Crystals of three elements: volume per atom, density and formation energy

Here are 7 crystals of three elements with their volume per atom, density and formation energy. These values come from LDA calculations run in VASP. Unlike the other columns, the mean atomic mass is simply worked out from the formula.

```
crystal	volume per atom (Å³)	density (g/cm³)	mean atomic mass (u)	formation energy (eV/atom)
In2AgBi (P4/mmm)	23.407	9.692	137	0.040
AlGa2P3 (Cm)	19.816	3.622	43	-0.477
Y5P2N3 (R-3m)	16.683	5.460	55	-1.804
ScGa3O6 (R3)	9.916	5.863	35	-2.644
ZrCo2Si2 (I4/mmm)	12.911	6.823	53	-0.926
Ti3Ga3In2 (P-6m2)	17.107	7.066	73	-0.252
MnPdGe (P-62m)	13.722	9.438	78	-0.182
```

If you sort by formation energy, In2AgBi comes out on top with 0.040 eV/atom and ScGa3O6 at the bottom with -2.644 eV/atom. There is a general tendency for the formation energy to be higher when the mean atomic mass is higher, but it is a tendency, not a strict rule. For Y5P2N3 and AlGa2P3, the mean atomic mass is 55 u and 43 u, and the formation energy is -1.804 eV/atom and -0.477 eV/atom. Here the crystal with the higher mean atomic mass has the lower formation energy, against the tendency. With LDA, expect volumes a bit smaller than measured and, as a consequence, densities a bit too high.